The table below lists the band gap, ionisation energy and electron affinity of 7 films that contain oxygen, all of which I calculated with r2SCAN in VASP 6.6.1. Before these calculations I relaxed the crystal structures with a different method, PBEsol.

<table>
<tr><th>crystal</th><th>crystal structure</th><th>film</th><th>band gap (eV)</th><th>ionisation energy (eV)</th><th>electron affinity (eV)</th></tr>
<tr><td>GeO2(001)</td><td>rutile</td><td>4.3 Å</td><td>0.99</td><td>7.225</td><td>6.232</td></tr>
<tr><td>TiGeO4(010)</td><td>Cmmm</td><td>12.9 Å</td><td>1.74</td><td>8.167</td><td>6.422</td></tr>
<tr><td>La3B3Se2O7(010)</td><td>–</td><td>8 Å, Se at the surface</td><td>1.90</td><td>5.294</td><td>3.391</td></tr>
<tr><td>Ta2O5(010)</td><td>Cmmm</td><td>6.5 Å</td><td>2.38</td><td>5.875</td><td>3.494</td></tr>
<tr><td>ZrTiO4(100)</td><td>C2/m</td><td>10.1 Å</td><td>2.39</td><td>6.226</td><td>3.834</td></tr>
<tr><td>MgBeO2(11-20)</td><td>P3m1</td><td>13.5 Å</td><td>4.03</td><td>5.418</td><td>1.387</td></tr>
<tr><td>HfTiO4(010)</td><td>P2_1/m</td><td>7.7 Å</td><td>4.33</td><td>7.769</td><td>3.439</td></tr>
</table>

On the whole, the ionisation energy is higher where the electron affinity is larger. The tendency does not hold for ZrTiO4(100) and HfTiO4(010): with 3.834 eV the electron affinity of ZrTiO4(100) is larger than the 3.439 eV of HfTiO4(010), while the ionisation energy of ZrTiO4(100), 6.226 eV, is lower than that of HfTiO4(010), 7.769 eV. The 3 crystals that contain titanium have a mean ionisation energy of 7.387 eV. The others average 5.953 eV.